### Computed minimum direct gap and ionisation energy for a set of sheets that contain selenium

The table below summarises the minimum direct gap and ionisation energy of 7 sheets that contain selenium. All values were obtained from PBE+D3 calculations performed in GPAW 26.7.0. The calculations employ structures relaxed in advance with PBE+D3(BJ).

| crystal | form | minimum direct gap (eV) | ionisation energy (eV) |
|---|---|---|---|
| InCuP2Se6 | single layer | 0.6 | 4.99 |
| Ga2SeS | 4 layers | 1.5 | 5.12 |
| GaSe | single layer | 2.2 | 5.59 |
| GaIn2Se3 | single layer | 1.7 | 5.62 |
| InSe | turned 180°, Se over In | 1.2 | 5.66 |
| ZnSe | 4 layers | 1.7 | 5.68 |
| SnSe2 | 3 layers | 0.9 | 5.91 |

The largest minimum direct gap in the table belongs to GaSe (2.2 eV), and the smallest to InCuP2Se6 (0.6 eV). Comparison of the ionisation energy with the minimum direct gap reveals no consistent trend across these crystals. Among the 3 crystals that contain gallium, the mean minimum direct gap is 1.8 eV. The remaining crystals have a mean of 1.1 eV.